Notes on point defects in crystals that contain scandium: substitution energy, change in volume per atom and maximum gap near the Fermi level

Below you find the substitution energy, change in volume per atom and maximum gap near the Fermi level for 11 point defects in crystals that contain scandium. The numbers are calculated values. We used PBEsol in VASP.

| crystal | crystal structure | defect | substitution energy (eV) | change in volume (%) | max. gap near the Fermi level (eV) |
|---|---|---|---|---|---|
| ScAlGa2O6 | R3 | In-doped, cell of 40 atoms | 1.23 | 2.179 | 3.84 |
| MgScGaO4 | R3m | Al-doped, cell of 28 atoms | 0.19 | 0.200 | 2.89 |
| Sc2AlInN4 | P2/m | Ti-doped, cell of 32 atoms | -0.96 | 0.385 | 0.92 |
| ScGaInN3 | P3m1 | Al-doped, cell of 24 atoms | -2.00 | -0.867 | 1.61 |
| Sc2GaInO6 | R3 | Al-doped, cell of 40 atoms | -2.81 | -0.774 | 3.34 |
| LuScTa2O8 | P2 | Nb-doped, cell of 24 atoms | 0.52 | -0.153 | 3.83 |
| Sc3AlN4 | I4/mmm | In-doped, cell of 32 atoms | 2.59 | 2.213 | 0.36 |
| ScAlCO | R-3m | N-doped, cell of 32 atoms | -2.24 | -0.807 | 0.44 |
| Sc3InN4 | Cmmm | Mg-doped, cell of 32 atoms | -1.23 | -1.050 | 0.66 |
| Sc2AlN3 | P-3m1 | Cd-doped, cell of 24 atoms | 5.31 | 3.845 | 0.55 |
| ScAlGa2N4 | P-42m | Pb-doped, cell of 32 atoms | 3.63 | 3.489 | 1.37 |

Compare the change in volume per atom with the substitution energy. On the whole, a larger change in volume per atom comes with a higher substitution energy. Compare Al-doped Sc2GaInO6 with Mg-doped Sc3InN4. The change in volume per atom is -0.774 % for Al-doped Sc2GaInO6 and -1.050 % for Mg-doped Sc3InN4. By the tendency, you would expect the opposite of what we find: the substitution energy of Al-doped Sc2GaInO6 is lower, -2.81 eV against -1.23 eV.

The same happens with Ti-doped Sc2AlInN4 and Nb-doped LuScTa2O8. Ti-doped Sc2AlInN4 has a larger change in volume per atom than Nb-doped LuScTa2O8 (0.385 % vs. -0.153 %). But the substitution energy of Ti-doped Sc2AlInN4 is lower: -0.96 eV vs. 0.52 eV. The mean change in volume per atom is 1.884 % for the 6 crystals that contain aluminium. It is -0.529 % for all the others. The largest change in volume per atom belongs to Cd-doped Sc2AlN3 (3.845 %). The smallest change in volume per atom belongs to Mg-doped Sc3InN4 (-1.050 %). Each defect is neutral. Its energy is counted for atoms exchanged with the pure elements.